The table contains 10 crystals of space group R3 together with their elastic constant C11 and volume per atom, which were calculated with PBEsol in VASP 6.6.1.

```
crystal,C11 (GPa),volume per atom (Å³)
Sc2AlGaO6,353,10.36
ScGa2InO6,325,10.85
Mg2GeSnO6,319,10.37
Y3AlO6,296,12.46
AlFeBi2O6,256,11.73
ZnGeSn2O6,247,12.02
Sc2AlGaS6,135,19.17
Sc2GaInS6,128,20.32
Sc2AlGaSe6,102,22.33
KHgAs3O6,40,19.30
```

The highest elastic constant C11 in the table was found for Sc2AlGaO6, at 353 GPa, while the lowest elastic constant C11 was that of KHgAs3O6, at 40 GPa. When the crystals were compared, those with a larger volume per atom mostly had a lower elastic constant C11. This did not hold for ScGa2InO6 and Mg2GeSnO6. The volume per atom of ScGa2InO6 was larger, 10.85 Å³ against 10.37 Å³, yet its elastic constant C11 was higher, 325 GPa against 319 GPa. For the 7 crystals that contain oxygen, the mean elastic constant C11 came to 262 GPa, compared with 122 GPa for all the others. Going down the group in the series Sc2AlGaO6 353 GPa, Sc2AlGaS6 135 GPa, Sc2AlGaSe6 102 GPa, the elastic constant C11 fell each time.